For 7 sheets that contain sulfur, the density of states near the Fermi level and net spin moment per atom were calculated with LDA using SIESTA 5.4.2, and the results are gathered in the following table. The calculations start from crystal structures that had already been relaxed with PBE+D3(BJ).

| crystal | form | DOS within 0.2 eV of the Fermi level (states/eV per atom) | net moment per atom (μB) |
|---|---|---|---|
| Hf2VSe2S4 | single layer | 0.50 | 0.122 |
| NbVS4 | single layer | 0.86 | 0.130 |
| VSnS4 | 3 layers | 0.44 | 0.106 |
| VSnSe2S2 | single layer | 0.48 | 0.116 |
| NiPS3 | 2 layers | 0.62 | 0.000 |
| HfVS4 | 2 layers | 0.53 | 0.164 |
| TiVS4 | single layer | 0.59 | 0.045 |

No clear relation between the density of states near the Fermi level and the net spin moment per atom emerges from these results. Of all the crystals listed, HfVS4 shows the largest net spin moment per atom (0.164 μB), while the smallest net spin moment per atom belongs to NiPS3 (0.000 μB).